# Table of bulk modulus and phonon-limited electron mobility at 300 K for crystals that contain cadmium

Quantum ESPRESSO 7.5 was used with PBEsol to calculate bulk modulus and phonon-limited electron mobility at 300 K. The calculations cover 6 crystals that contain cadmium. The table below gives the results. The mobility also draws on other calculations: HSE06 bands from VASP, and GGA electron–phonon couplings from Quantum ESPRESSO.

| crystal | structure | bulk modulus (GPa) | electron mobility at 300 K (cm²/(V s)) |
|---|---|---|---|
| CdSe | wurtzite | 52.0 | 715.0 |
| Cd2SeS | P-4m2 | 56.6 | 538.9 |
| CdZnS2 | R3m | 68.1 | 406.4 |
| CdS | wurtzite | 61.3 | 386.8 |
| CdZnS2 | P3m1 | 68.4 | 376.1 |
| CdS | rock salt | 84.6 | 200.3 |

Crystals with a higher phonon-limited electron mobility at 300 K mostly have a lower bulk modulus. Compare CdZnS2 (R3m) with CdS (wurtzite). The phonon-limited electron mobility at 300 K is 406.4 cm²/(V s) for CdZnS2 (R3m) and 386.8 cm²/(V s) for CdS (wurtzite), so it is higher for CdZnS2 (R3m). The bulk modulus is 68.1 GPa for CdZnS2 (R3m) and 61.3 GPa for CdS (wurtzite), which is higher for CdZnS2 (R3m). The bulk modulus is highest for CdS (rock salt) (84.6 GPa) and lowest for CdSe (52.0 GPa).